Below you'll find mean nearest-neighbour distance and formation energy of 14 crystals that contain tantalum, as calculated with PBEsol in VASP. Keep in mind that the mean atomic mass is simply worked out from the formula.

| crystal | mean nearest-neighbour distance (Å) | formation energy (eV/atom) | mean atomic mass (u) |
|---|---|---|---|
| Ta5Ag3 (C2/m) | 2.6892 | 0.3738 | 154 |
| TaW2C (R-3m) | 2.3133 | −0.0039 | 140 |
| Ta6AlNi (Pm-3) | 2.6042 | −0.0686 | 146 |
| Ta2Al3 (I4/mmm) | 2.8000 | −0.1311 | 89 |
| TiTaGe (I4/mmm) | 2.6166 | −0.5119 | 100 |
| TaVS5 (Pm) | 2.2825 | −0.5454 | 56 |
| TaNb7P8 (P2/m) | 2.4608 | −0.6728 | 67 |
| TaNbIr4Mo2Si4 (Pm) | 2.4400 | −0.7222 | 112 |
| TaNbSe3 (Pm) | 2.5630 | −0.8563 | 102 |
| Hf2TaNbN4 (P3m1) | 2.1993 | −1.6048 | 86 |
| ScTaSn2O6 (Amm2) | 1.9968 | −2.4188 | 56 |
| TaNbV2O8 (Pmm2) | 1.8594 | −2.5053 | 42 |
| TiTaNb2O8 (Pmmm) | 1.9976 | −2.7896 | 45 |
| LaY2TaO7 (Cmcm) | 2.0918 | −3.5263 | 55 |

By and large, the mean atomic mass is higher for crystals whose formation energy is higher. Compare Ta2Al3 with TaNbIr4Mo2Si4: Ta2Al3 has the higher formation energy, −0.1311 eV/atom against −0.7222 eV/atom, while its mean atomic mass of 89 u is lower than the 112 u of TaNbIr4Mo2Si4. Splitting the table, the 4 crystals that contain oxygen average −2.8100 eV/atom in formation energy, and the others −0.4743 eV/atom. Ta5Ag3 has the highest formation energy here (0.3738 eV/atom), and LaY2TaO7 the lowest (−3.5263 eV/atom).